# Sheets that contain bromine compared by layer spacing, mean nearest-neighbour distance, minimum direct gap and energy above the bulk

This table gives layer spacing, mean nearest-neighbour distance, minimum direct gap and energy above the bulk for 11 sheets that contain bromine. None of these values are measured. They come from PBE+D3(BJ) calculations carried out in the unnamed plane-wave code.

| crystal | form | layer spacing (Å) | mean nearest-neighbour distance (Å) | minimum direct gap (eV) | energy above the bulk (J/m²) |
|---|---|---|---|---|---|
| AuBr | 5 layers | 6.202 | 2.4875 | 1.6 | 0.310 |
| Ti2BrN2Cl | 2 layers | 8.023 | 2.1736 | 0.2 | 0.297 |
| Nb2SeS3Br4 | 2 layers | 6.439 | 2.4292 | 1.3 | 0.293 |
| NaLiNb2Br12 | 2 layers | 9.918 | 2.5517 | 1.4 | 0.274 |
| IrBr3 | 2 layers | 5.985 | 2.4980 | 1.6 | 0.267 |
| HfBrN | 3 layers | 8.628 | 2.3327 | 2.1 | 0.259 |
| LiBiBr2Cl2 | 2 layers | 5.005 | 2.6639 | 3.1 | 0.241 |
| AlBr3 | 3 layers | 6.245 | 2.5090 | 3.8 | 0.207 |
| Sc2Br3F3 | 2 layers | 5.643 | 2.2836 | 2.5 | 0.206 |
| CaCdBr4 | 3 layers | 6.315 | 2.8239 | 3.3 | 0.202 |
| Bi2I5Br | 4 layers | 6.889 | 3.0216 | 2.2 | 0.202 |

Crystals with a higher energy above the bulk mostly have a smaller minimum direct gap, though this is a tendency and not a strict rule. Compare AlBr3 with Bi2I5Br. Although AlBr3 has the higher energy above the bulk (0.207 J/m² versus 0.202 J/m²), its minimum direct gap of 3.8 eV is larger than the 2.2 eV of Bi2I5Br.